**Overview of the calculated volume per atom, formation energy and shear modulus of crystals that contain manganese**

Calculations with PET-OMat-S, carried out in UPET, provided the volume per atom, formation energy and shear modulus of the 10 crystals that contain manganese given in the table.

```
crystal,structure,volume per atom (Å³),formation energy (eV/atom),shear modulus (GPa)
Mn2Fe5Ni,Amm2,11.29,0.08,65
MnFe2CoPt2,P2/m,13.51,-0.14,59
MnFeNi,I4mm,11.32,0.02,66
Mn3Fe3Ge2,Pmmn,11.62,-0.11,88
MnFe2Ni5Pd4,P4mm,12.79,-0.09,80
Mn4RhIr3Si4,Pm,13.96,-0.56,69
V3Mn3SnPb,P3m1,14.80,0.13,53
Mn4BC,Pbcm,8.69,-0.17,105
MnCo2Ni,Pmma,10.97,0.01,92
NbMnSn2,P2_1,19.58,0.06,23
```

The shear modulus is highest for Mn4BC (105 GPa) and lowest for NbMnSn2 (23 GPa). The shear moduli and volumes per atom in the table are broadly anticorrelated: crystals with a higher shear modulus mostly show a smaller volume per atom. This trend is not followed by MnFe2Ni5Pd4 and Mn2Fe5Ni. For MnFe2Ni5Pd4, the shear modulus is 80 GPa and the volume per atom is 12.79 Å³, while for Mn2Fe5Ni they are 65 GPa and 11.29 Å³. Thus the shear modulus of MnFe2Ni5Pd4 is higher, but its volume per atom is larger.